### Table of calculated minimum direct gap, volume per atom, density and effective hole mass for crystals that contain germanium

We calculated the minimum direct gap, volume per atom, density and effective hole mass of 8 crystals that contain germanium using PBEsol as implemented in VASP, and the results are collected in the following table.

| crystal | structure | minimum direct gap (eV) | volume per atom (Å³) | density (g/cm³) | hole mass (mₑ) |
|---|---|---|---|---|---|
| Y2Ge2Te5 | P-3m1 | 0.897 | 29.93 | 5.92 | 0.516 |
| Na2GeS3 | Cmc2_1 | 2.472 | 24.76 | 2.40 | 1.299 |
| WSi2GeO8 | P3m1 | 2.504 | 21.54 | 2.83 | 2.136 |
| ScTaGe2O6 | Amm2 | 3.033 | 13.23 | 5.86 | 0.797 |
| Ge3Sn3N8 | C2 | 0.669 | 12.90 | 6.31 | 1.487 |
| GeSn5N8 | R-3m | 0.301 | 12.68 | 7.28 | 0.790 |
| ZnSi2GeO6 | R3 | 3.332 | 12.26 | 3.93 | 1.323 |
| Si2GeSnO8 | Immm | 2.450 | 9.31 | 5.58 | 1.310 |

Across the table, the density generally runs opposite to the minimum direct gap: where the minimum direct gap is larger, the density is usually lower. This trend does not hold for every pair, however. Of ScTaGe2O6 and Na2GeS3, ScTaGe2O6 has the larger minimum direct gap (3.033 eV against 2.472 eV), yet its density (5.86 g/cm³) is higher than that of Na2GeS3 (2.40 g/cm³).